Calculated elastic constant C12, elastic constant C33 and volume per atom of crystals of space group I-4

All entries in the table below, the elastic constant C12, elastic constant C33 and volume per atom of 17 crystals of space group I-4, are results of calculations with MACE-MPA-0+D3(BJ) performed in MACE 0.3.16.

| crystal | C12 (GPa) | C33 (GPa) | volume per atom (Å³) |
|---|---|---|---|
| Sc2TaNbO8 | 291.53 | 216.57 | 11.018 |
| Zr2SiPbO8 | 255.03 | 286.03 | 11.331 |
| Zr2HfSiO8 | 223.32 | 320.10 | 10.846 |
| HfGe2SnO8 | 165.84 | 269.58 | 10.459 |
| HfTiGe2O8 | 157.16 | 280.69 | 9.966 |
| ZrHfGe2O8 | 152.69 | 318.56 | 10.546 |
| Mg2SiGeN4 | 112.55 | 189.79 | 11.183 |
| Sr2SiGeN4 | 76.15 | 148.42 | 13.503 |
| CsLaAu4O8 | 68.25 | 227.98 | 15.155 |
| Ba2SiGeN4 | 67.60 | 114.44 | 14.976 |
| Ca2SiGeN4 | 66.30 | 127.30 | 12.478 |
| KLaAu4O8 | 59.26 | 228.76 | 14.308 |
| NaLaAu4O8 | 53.58 | 206.99 | 13.743 |
| CdCu2GeTe4 | 41.76 | 59.60 | 28.473 |
| NaLiIn2Se4 | 26.66 | 41.71 | 27.821 |
| Al2AsPO8 | −0.33 | 52.49 | 15.918 |
| SiGeO4 | −17.98 | 69.42 | 15.415 |

On the whole, the elastic constant C12 is lower in crystals whose volume per atom is larger, although not in every case. One exception is Sc2TaNbO8: its volume per atom of 11.018 Å³ is larger than that of HfTiGe2O8 (9.966 Å³), but its elastic constant C12, 291.53 GPa, is higher than the 157.16 GPa of HfTiGe2O8.